We calculate the Young's modulus and elastic constant C33 of 8 crystals of space group P4/mmm with PBE, using VASP, and collect the values in the table below.

```
crystal,Young's modulus (GPa),C33 (GPa)
CsKF2,30.73,47
ScGaN2,317.37,304
FeNi,228.90,291
K2IBr,13.68,34
MgZnSe2,92.02,111
LiInS,44.18,122
CsSnBr2Cl,23.57,47
AgAu,76.11,137
```

A higher elastic constant C33 tends to go with a higher Young's modulus in this table. LiInS departs from this tendency: its elastic constant C33 is higher than that of MgZnSe2 (122 GPa against 111 GPa), yet its Young's modulus is lower (44.18 GPa against 92.02 GPa). K2IBr marks the lower end of the Young's modulus values with 13.68 GPa, and ScGaN2 the upper end with 317.37 GPa.